This table gives the electronic permittivity, Poisson's ratio and band gap of 6 crystals that contain oxygen. The values are results of calculations with PBE in VASP.

```
crystal,structure,electronic relative permittivity,Poisson's ratio,band gap (eV)
YNbSi2O8,I-4m2,4.5,0.30,2.6
TaSn2BiO6,R-3,7.6,0.29,2.0
Ba2TiO4,I4/mmm,5.2,0.27,1.8
Sr2HfTiO6,Fm-3m,5.2,0.25,2.5
Li4SiO4,Cmcm,2.7,0.25,5.3
BaMgTi2O6,Pmm2,4.3,0.09,2.6
```

Of all entries, Li4SiO4 has the largest band gap (5.3 eV). At the other end stands Ba2TiO4, with 1.8 eV. An inverse trend is visible. Crystals with a higher electronic permittivity mostly show a smaller band gap. Compare TaSn2BiO6 and Ba2TiO4. The electronic permittivity of TaSn2BiO6 is higher, at 7.6 against 5.2. Yet its band gap is larger: 2.0 eV against 1.8 eV.